For 8 crystals that contain sulfur, the table gives the effective electron mass and minimum direct gap as calculated with r2SCAN+D3(BJ) in GPAW 26.7.0. The crystal structures used here are relaxed beforehand with PBE. The mean atomic mass is not a calculated result. It follows from the formula.

| crystal | structure | electron mass (mₑ) | mean atomic mass (u) | minimum direct gap (eV) |
|---|---|---|---|---|
| BaMgS2 | R-3m | 0.453 | 56 | 3.10 |
| Al2CS | R3m | 0.333 | 25 | 2.21 |
| CsCu3S2 | P-3m1 | 0.467 | 65 | 2.07 |
| Zn2BeTeS2 | Imm2 | 0.242 | 55 | 1.84 |
| MgZn2TeS2 | Imm2 | 0.195 | 58 | 1.74 |
| CaZn2TeS2 | Imm2 | 0.229 | 60 | 1.26 |
| Zn2CdHgS4 | P3m1 | 0.141 | 72 | 1.10 |
| Zn2CdTeS2 | Imm2 | 0.138 | 72 | 1.06 |

The minimum direct gap ranges from 1.06 eV for Zn2CdTeS2 to 3.10 eV for BaMgS2. In most cases, a larger minimum direct gap goes together with a larger effective electron mass. One departure is seen for BaMgS2, whose minimum direct gap of 3.10 eV is larger than the 2.07 eV of CsCu3S2, while its effective electron mass of 0.453 mₑ is smaller than the 0.467 mₑ of CsCu3S2. On average, the minimum direct gap comes to 1.40 eV for the 5 crystals that contain zinc and to 2.46 eV for the rest.